# The maximum zone-centre phonon frequency without LO shift, minimum optical phonon frequency and elastic constant C12 of crystals that contain selenium

The table below lists the maximum zone-centre phonon frequency without LO shift, minimum optical phonon frequency and elastic constant C12 of 14 crystals that contain selenium. All values were calculated with PET-MAD-S 1.6 in UPET.

| crystal | max. phonon at Γ, no LO shift (cm⁻¹) | min. optical phonon at Γ (cm⁻¹) | C12 (GPa) |
|---|---|---|---|
| CdSnTeSe (P4/mmm) | 108.0 | -66.8 | 47 |
| K6SeC (P-6m2) | 211.2 | 14.6 | 148 |
| Hg3TeSeS (P3m1) | 244.6 | 17.5 | 34 |
| MgCd7Se2S6 (P3m1) | 368.8 | 18.8 | 50 |
| CdAg2SiSe4 (I-4) | 379.6 | 19.2 | 47 |
| Hg3SeS2 (I-4m2) | 239.3 | 21.9 | 33 |
| Zn7Se3S4 (R3m) | 334.1 | 32.8 | 46 |
| Cu4TeSeS2 (P3m1) | 333.7 | 34.5 | 67 |
| K2Ag2TeSe (P4mm) | 139.0 | 38.3 | 10 |
| MgBeSe2 (R-3m) | 425.5 | 41.7 | 74 |
| CdSnTeSe (P3m1) | 152.4 | 43.6 | 50 |
| Mg3PbTe2Se2 (R3m) | 288.4 | 44.3 | 32 |
| ZrSnSe4 (P-4m2) | 236.2 | 46.7 | 104 |
| Zr2SeC (R-3m) | 545.9 | 157.0 | 74 |

Knowing the elastic constant C12 of a crystal here does not tell you much about its maximum zone-centre phonon frequency without LO shift. If you take only the 6 crystals that contain tellurium, their elastic constant C12 averages 40 GPa, compared with 72 GPa for the rest.

If you spot a negative number among the phonon frequencies below, read it as an imaginary frequency. Imaginary frequencies mean the structure is not stable in the form shown.